Calculated mean nearest-neighbour distance, formation energy and density for 8 crystals of space group Cm that contain sulfur are tabulated here. Method: LDA, program: SIESTA. The mean atomic mass is not a calculated result. It follows from the formula.

```json
[
  {"crystal": "AlGaS3", "mean nearest-neighbour distance (Å)": 2.29, "formation energy (eV/atom)": -1.01, "density (g/cm³)": 3.465, "mean atomic mass (u)": 38.58},
  {"crystal": "Ga3Se2S", "mean nearest-neighbour distance (Å)": 2.39, "formation energy (eV/atom)": -0.63, "density (g/cm³)": 4.847, "mean atomic mass (u)": 66.53},
  {"crystal": "WMoSe2S2", "mean nearest-neighbour distance (Å)": 2.44, "formation energy (eV/atom)": -0.88, "density (g/cm³)": 7.510, "mean atomic mass (u)": 83.64},
  {"crystal": "Mo2Sn2Se3S5", "mean nearest-neighbour distance (Å)": 2.46, "formation energy (eV/atom)": -0.53, "density (g/cm³)": 5.399, "mean atomic mass (u)": 68.88},
  {"crystal": "NbMoSn2Se3S5", "mean nearest-neighbour distance (Å)": 2.48, "formation energy (eV/atom)": -0.64, "density (g/cm³)": 5.245, "mean atomic mass (u)": 68.62},
  {"crystal": "MgHg3Se2S2", "mean nearest-neighbour distance (Å)": 2.51, "formation energy (eV/atom)": -0.56, "density (g/cm³)": 6.820, "mean atomic mass (u)": 106.02},
  {"crystal": "Cd2SeS", "mean nearest-neighbour distance (Å)": 2.54, "formation energy (eV/atom)": -0.61, "density (g/cm³)": 5.378, "mean atomic mass (u)": 83.96},
  {"crystal": "Bi3Sb3Te6Se2S", "mean nearest-neighbour distance (Å)": 2.98, "formation energy (eV/atom)": -0.26, "density (g/cm³)": 7.253, "mean atomic mass (u)": 129.85}
]
```

The mean nearest-neighbour distance and the mean atomic mass tend to rise together, with some exceptions. Not every pair follows this. For NbMoSn2Se3S5 the mean nearest-neighbour distance is 2.48 Å, for WMoSe2S2 it is 2.44 Å, yet the mean atomic mass of NbMoSn2Se3S5, at 68.62 u, is lower than the 83.64 u of WMoSe2S2.